**Crystals of space group I4mm: mean nearest-neighbour distance and degree of spin polarisation near the Fermi level**

For 11 crystals of space group I4mm I give here the mean nearest-neighbour distance and degree of spin polarisation near the Fermi level. The values come from my own calculations with PBE, run in the unnamed code. Of the quantities listed, only the mean atomic mass is not a calculated value, because it is given by the formula.

```
crystal,mean atomic mass (u),mean nearest-neighbour distance (Å),degree of spin polarisation (%)
ZrNbCrN3,46,2.09,4
SrMgVO4,32,1.97,84
Co3Ni2Pd2,72,2.52,73
ZrTi3CrN5,36,2.07,13
Co3Ni2Cu2,60,2.48,64
TaVSe5,90,2.37,35
ZrHfCrN3,61,2.13,5
Co3Ni2W2,95,2.52,53
ZrTi3VN5,36,2.09,12
Fe2Co3Ni2,58,2.47,60
SrVCdO4,45,2.05,80
```

The highest degree of spin polarisation near the Fermi level in the table belongs to SrMgVO4 (84 %), the lowest to ZrNbCrN3 (4 %). In this table the mean atomic mass and the degree of spin polarisation near the Fermi level show no clear relation. I compared the 4 crystals that contain zirconium with the remainder. Their mean degree of spin polarisation near the Fermi level is 8 %, that of the others 64 %. A near match in mean atomic mass (60 u for Co3Ni2Cu2, 61 u for ZrHfCrN3) does not bring a match in degree of spin polarisation near the Fermi level, which is 64 % and 5 % respectively.